This page lists the distance to the site's neighbours and change in volume per atom of 14 point defects in crystals that contain potassium. I calculated all values with PET-OMat-S+D3(BJ) in UPET.

| crystal | crystal structure | defect | mean distance to neighbours (Å) | change in volume (%) |
|---|---|---|---|---|
| KNiPS4 | P4_2/mnm | Ca-doped, cell of 28 atoms | 3.047 | −5.2 |
| K3Bi | P6_3/mmc | S-doped, cell of 24 atoms | 3.746 | −3.1 |
| CsKF2 | P4/mmm | Sr-doped, cell of 32 atoms | 2.457 | −2.4 |
| K2CaC2O6 | R-3m | Ba-doped, cell of 44 atoms | 2.821 | −0.6 |
| K2TaNbO6 | Pm | Ti-doped, cell of 40 atoms | 2.020 | −0.1 |
| K2NbBiO6 | Fm-3m | Mo-doped, cell of 40 atoms | 1.971 | 0.2 |
| KSbO3 | R-3 | Pb-doped, cell of 40 atoms | 2.727 | 0.4 |
| KNiF3 | cubic perovskite | Co-doped, cell of 30 atoms | 2.039 | 0.6 |
| K5BrCl4 | R-3m | 6.67% Sr | 2.937 | 0.9 |
| RbK2Cl3 | I4/mmm | Br-doped, cell of 30 atoms | 3.282 | 1.1 |
| K2SnAs2S6 | P-3 | 5.56% Cl | 2.784 | 1.1 |
| KZnBi | P4/nmm | 12.5% Ga | 2.905 | 1.1 |
| KMgF3 | cubic perovskite | Cs-doped, cell of 35 atoms | 2.929 | 2.3 |
| KNa2AsO4 | I-42m | Sn-doped, cell of 32 atoms | 1.969 | 3.4 |

I see no clear relation between distance to the site's neighbours and change in volume per atom in this table. Change in volume per atom ranges from −5.2 % for Ca-doped KNiPS4 up to 3.4 % for Sn-doped KNa2AsO4.